For 10 crystals of space group P6_3/mmc, the density of states near the Fermi level and maximum zone-centre phonon frequency without LO shift were calculated with PBE in VASP 6.6.1. The results are listed in the table below.

| crystal | DOS within 0.2 eV of the Fermi level (states/eV per atom) | max. phonon at Γ, no LO shift (cm⁻¹) |
|---|---|---|
| Sn | 0.1 | 179.1 |
| MgCd3 | 0.3 | 181.4 |
| MgGa2P2 | 0.1 | 309.1 |
| Pt2Si3 | 0.3 | 332.2 |
| Mg3Ir | 0.4 | 367.5 |
| VCoP2 | 0.6 | 373.6 |
| WMoN2 | 0.4 | 557.1 |
| Hf2SnC | 0.4 | 579.1 |
| AlW2N | 0.5 | 581.6 |
| VC | 0.7 | 722.0 |

In most of the table, where the density of states near the Fermi level is higher, the maximum zone-centre phonon frequency without LO shift is higher as well. The tendency does not hold for VCoP2 and Hf2SnC. The density of states near the Fermi level of VCoP2, 0.6 states/eV per atom, is higher than that of Hf2SnC, 0.4 states/eV per atom, but its maximum zone-centre phonon frequency without LO shift, 373.6 cm⁻¹, is lower than the 579.1 cm⁻¹ of Hf2SnC.